For 10 crystals that contain tin, the table reports band gaps as obtained from calculations with PW91. These calculations were carried out in VASP 6.6.1. The atomic positions and cell shapes had been optimised with r2SCAN in advance. The mean atomic mass is included for reference. It is obtained from the formula rather than computed.

| crystal | structure | band gap (eV) | mean atomic mass (u) |
|---|---|---|---|
| Ba3Zr2SnO9 | Cmmm | 3.691 | 57.14 |
| SrZr2SnO6 | P4/mmm | 2.896 | 48.48 |
| Ba3ZrSn2O9 | P4/mmm | 1.617 | 58.98 |
| Si3Sn9O16 | C222 | 1.267 | 50.31 |
| ZnSn3S4 | P3m1 | 0.935 | 68.72 |
| Sn9Pb3O16 | C222 | 0.294 | 69.50 |
| AuSn8Sb | C222 | 0.000 | 126.84 |
| LiAg2Sn | Pm-3m | 0.000 | 85.35 |
| LiAg2Sn | Heusler | 0.000 | 85.35 |
| MoSn3S8 | R-3m | 0.000 | 59.05 |

Where the mean atomic mass is higher, the band gap is usually smaller. Sn9Pb3O16 runs against this tendency when compared with MoSn3S8. Its mean atomic mass is higher, with 69.50 u as opposed to 59.05 u. Its band gap, however, is larger, with 0.294 eV as opposed to 0.000 eV. The mean band gap is 2.735 eV over the 3 crystals that contain zirconium. Over all other crystals it is 0.357 eV.